## Summary of computed band gaps for crystals of space group R-3m that contain magnesium

For 6 crystals of space group R-3m that contain magnesium, the band gaps were calculated with PBEsol using GPAW 26.7.0. The results are given in the table below. These calculations were performed on structures previously relaxed with PBE. The values of mean atomic mass were taken from the formulas and were not part of the computed results. Band gaps obtained with PBEsol usually fall short of measured values.

| crystal | mean atomic mass (u) | band gap (eV) |
|---|---|---|
| Mg2PBr | 39.87 | 1.052 |
| CaMg | 32.19 | 0.000 |
| Mg2BiBr | 84.37 | 0.000 |
| MgZnO2 | 30.42 | 2.342 |
| MgZn4GaOs2 | 92.00 | 0.000 |
| Mg3ZnO4 | 25.29 | 3.061 |

- In most cases, a larger band gap was accompanied by a lower mean atomic mass.
- For Mg2PBr and CaMg, the relation was reversed: Mg2PBr had the larger band gap (1.052 eV, compared with 0.000 eV), yet its mean atomic mass (39.87 u) was higher than that of CaMg (32.19 u).
- The 3 crystals that contain zinc had a mean band gap of 1.801 eV, compared with 0.351 eV for the remainder.